Crystals that contain nickel: calculated degree of spin polarisation near the Fermi level, net spin moment per atom and Fermi velocity

Using VASP at the TPSS level, we calculated the degree of spin polarisation near the Fermi level, net spin moment per atom and Fermi velocity of 8 crystals that contain nickel. The results are tabulated below.

```
crystal	structure	degree of spin polarisation (%)	net moment per atom (μB)	mean Fermi velocity (×10⁵ m/s)
Mn2CoNi	P4/mmm	54.9	2.23	2.592
NiAu	R-3m	68.7	0.22	3.035
FeNi3	Cu3Au type	58.9	1.20	3.060
NbCoNiIr	Pmmm	56.2	0.18	3.300
MnGaNi2	Heusler	34.6	1.02	4.246
CoNiSi2	Pmm2	22.1	0.09	4.506
FeNi	P4/mmm	43.7	1.63	4.755
MnGaNi2	I4/mmm	8.8	1.03	4.972
```

Of the crystals listed, MnGaNi2 (I4/mmm) has the highest Fermi velocity (4.972 ×10⁵ m/s) and Mn2CoNi the lowest (2.592 ×10⁵ m/s). The Fermi velocity and the degree of spin polarisation near the Fermi level broadly move in opposite directions: crystals with a higher Fermi velocity mostly show a lower degree of spin polarisation near the Fermi level. FeNi3 and Mn2CoNi go against this tendency. FeNi3 has the higher Fermi velocity (3.060 ×10⁵ m/s against 2.592 ×10⁵ m/s), yet its degree of spin polarisation near the Fermi level is higher (58.9 % against 54.9 %).